The following table gives the work function, surface energy and mean nearest-neighbour distance of 9 films that contain silver, as calculated in VASP 6.6.1 with PBE.

```
crystal        crystal structure    film  work function (eV)  surface energy (J/m²)  mean nearest-neighbour distance (Å)
SrAg2(110)                  Imma  10.3 Å               3.164                  0.694                               2.9653
CaAg(100)                   Cmcm   6.1 Å               3.259                  0.668                               3.0113
SrAg2Si2(100)             I4/mmm   8.8 Å               3.807                  0.918                               2.6231
InAg2(11-20)                R-3m   7.8 Å               4.066                  0.476                               2.8653
MgAlAg2(110)             Heusler   4.6 Å               4.079                  0.731                               2.7936
LiGaAg2(110)             Heusler   6.8 Å               4.118                  0.747                               2.7274
Zn2CuAg(110)              P4/mmm   4.3 Å               4.294                  0.895                               2.6080
Ag3Au(11-20)                R-3m   8.8 Å               4.380                  0.864                               2.8536
Ni5Ag2(100)                 C2/m  10.2 Å               4.695                  1.577                               2.4587
```

- The mean nearest-neighbour distance and the work function mostly move in opposite directions. A crystal with a larger mean nearest-neighbour distance usually has a smaller work function.
- One exception: Ag3Au(11-20) has a larger mean nearest-neighbour distance than SrAg2Si2(100) (2.8536 Å against 2.6231 Å), while the work function of Ag3Au(11-20) is larger (4.380 eV against 3.807 eV).
- The work function ranges from 3.164 eV for SrAg2(110) to 4.695 eV for Ni5Ag2(100).